We computed the elastic constant C13, elastic constant C11 and elastic constant C12 of 12 crystals of three elements with r2SCAN in the unnamed code. The values are listed below.

<table>
<tr><th>crystal</th><th>structure</th><th>C13 (GPa)</th><th>C11 (GPa)</th><th>C12 (GPa)</th></tr>
<tr><td>TaNbN2</td><td>P-6m2</td><td>144</td><td>642.74</td><td>211.9</td></tr>
<tr><td>Ta2SiC</td><td>P4/mmm</td><td>87</td><td>389.36</td><td>196.1</td></tr>
<tr><td>HfNbN2</td><td>P-6m2</td><td>149</td><td>561.05</td><td>186.4</td></tr>
<tr><td>TaMo2N3</td><td>R32</td><td>226</td><td>627.60</td><td>184.5</td></tr>
<tr><td>WSiAs</td><td>P4/nmm</td><td>127</td><td>247.00</td><td>154.2</td></tr>
<tr><td>TaNbRu2</td><td>P4/mmm</td><td>182</td><td>437.41</td><td>144.3</td></tr>
<tr><td>HfTiGe2</td><td>P4/mmm</td><td>43</td><td>179.78</td><td>129.5</td></tr>
<tr><td>Pd2SiGe</td><td>P4/mmm</td><td>102</td><td>176.92</td><td>105.7</td></tr>
<tr><td>Ni2CuSn3</td><td>R-3c</td><td>85</td><td>161.26</td><td>98.3</td></tr>
<tr><td>TiAlCo2</td><td>P4/mmm</td><td>116</td><td>337.32</td><td>86.9</td></tr>
<tr><td>InAgS2</td><td>R-3m</td><td>54</td><td>129.61</td><td>56.2</td></tr>
<tr><td>InAgSe2</td><td>R-3m</td><td>48</td><td>110.57</td><td>48.9</td></tr>
</table>

Looking down the table, one sees that the elastic constant C11 mostly follows the elastic constant C12: crystals with a higher elastic constant C12 usually have a higher elastic constant C11. The trend does not hold for Ta2SiC and TaMo2N3. Although Ta2SiC has the higher elastic constant C12 of the two (196.1 GPa against 184.5 GPa), its elastic constant C11 is lower than that of TaMo2N3 (389.36 GPa against 627.60 GPa). The highest elastic constant C12 in the table belongs to TaNbN2, with 211.9 GPa, and the lowest elastic constant C12 to InAgSe2, with 48.9 GPa.